Density and volume per atom across crystals of space group Pm-3m

Calculations with PET-OMAD-S, run in UPET 0.3.1, supply the density and volume per atom of the 8 crystals of space group Pm-3m in the table. We derive the mean atomic mass from the formula rather than from the calculations.

| crystal | density (g/cm³) | volume per atom (Å³) | mean atomic mass (u) |
|---|---|---|---|
| LaPb3Te4 | 7.82 | 33.750 | 158.86 |
| Lu4Se3S | 9.58 | 20.996 | 121.11 |
| In | 6.96 | 27.402 | 114.82 |
| La4SbAs3 | 6.15 | 30.450 | 112.77 |
| As | 6.36 | 19.554 | 74.92 |
| Ba3SrO4 | 5.85 | 20.003 | 70.45 |
| Ca4Se3S | 3.63 | 24.516 | 53.66 |
| Mg3CdO4 | 4.87 | 10.620 | 31.17 |

On the whole, the mean atomic mass grows with the density: where the density is higher, the mean atomic mass is mostly higher too. Lu4Se3S and LaPb3Te4 run against this trend: Lu4Se3S has the higher density (9.58 g/cm³ against 7.82 g/cm³), yet its mean atomic mass is lower, 121.11 u against 158.86 u. Although its atoms are heavier, LaPb3Te4 is less dense than Lu4Se3S. The reason is the volume per atom, which is 33.750 Å³ for LaPb3Te4 and 20.996 Å³ for Lu4Se3S.